Calculated electron affinity and band gap for films with (010) faces that contain oxygen

For 12 films with (010) faces that contain oxygen, the electron affinity and band gap were computed at the r2SCAN+D3(BJ)-ATM level in the unnamed code and are listed here.

| crystal | crystal structure | film | electron affinity (eV) | band gap (eV) |
|---|---|---|---|---|
| NbGaO4(010) | P2/c | 11.1 Å | 4.54 | 3.2 |
| Al2SiGeO7(010) | Cm | 11.8 Å | 3.69 | 3.7 |
| Na2LiRh3O6(010) | C2/m | 9.4 Å | 3.45 | 0.2 |
| YNbO4(010) | C2/c | 10.9 Å | 3.46 | 3.9 |
| TaNO(010) | P2_1/c | 7.6 Å | 2.26 | 0.9 |
| Sc2TaNbO8(010) | Cmmm | 6.9 Å | 3.83 | 3.5 |
| SrCa4O5(010) | C2/m | 3.4 Å | 1.09 | 2.7 |
| In2O3(010) | Pbcn | 11.0 Å | 5.83 | 0.8 |
| Ga2O3(010) | Pbcn | 7.5 Å | 5.29 | 1.6 |
| NbVO5(010) | Cm | 9.2 Å | 4.93 | 2.1 |
| SiGeO4(010) | P2_1/c | 8.7 Å | 5.02 | 3.9 |
| TaNbO5(010) | P2_1/m | 7.7 Å | 3.80 | 3.0 |

At the top of the range for electron affinity was In2O3(010) with 5.83 eV. At the bottom was SrCa4O5(010) with 1.09 eV. Across the table, the band gap gave no clear indication of the electron affinity.